### Computed onset of strong absorption, refractive index at 193 nm, extinction coefficient at 193 nm and reflectance at 589 nm across crystals of three elements

The following table gathers 9 crystals of three elements, together with their onset of strong absorption, refractive index at 193 nm, extinction coefficient at 193 nm and reflectance at 589 nm as calculated at the WC level in Elk. Before these calculations, all structures were relaxed with a different method, HSE06.

```
crystal,structure,onset of absorption above 10 per μm (eV),refractive index at 193 nm,extinction coefficient at 193 nm,reflectance at 589 nm (%)
Mg2ZnAs2,P3m1,1.746,0.91,2.44,44
MgSiAs2,I-42d,2.162,1.29,2.55,40
MgAs2P2,P2_1/c,1.694,1.46,2.65,39
Mg3ZnS4,P-43m,3.812,2.09,1.83,17
LaAlO3,cubic perovskite,4.554,2.58,0.58,15
CaHF,P4_222,3.689,1.67,1.05,9
CaHF,P-43m,3.672,1.64,1.03,9
CaHF,P4/nmm,4.119,1.44,0.79,9
CaHF,half-Heusler,4.923,2.14,0.54,8
```

Of all the crystals here, Mg2ZnAs2 has the highest reflectance at 589 nm (44 %), while CaHF (half-Heusler) has the lowest (8 %). If you plot the reflectance at 589 nm against the extinction coefficient at 193 nm, most points follow a rising trend, so a higher extinction coefficient at 193 nm usually means a higher reflectance at 589 nm. Contrary to this tendency, MgAs2P2 has a higher extinction coefficient at 193 nm than Mg2ZnAs2 (2.65 against 2.44), while its reflectance at 589 nm is lower (39 % against 44 %). Another counterexample is found in CaHF (P4_222) and LaAlO3, since CaHF (P4_222) has the higher extinction coefficient at 193 nm of the two (1.05, compared with 0.58 for LaAlO3) and yet its reflectance at 589 nm, 9 %, is lower than the 15 % of LaAlO3. A mean reflectance at 589 nm of 41 % is found for the 3 crystals that contain arsenic, against 11 % for all the others.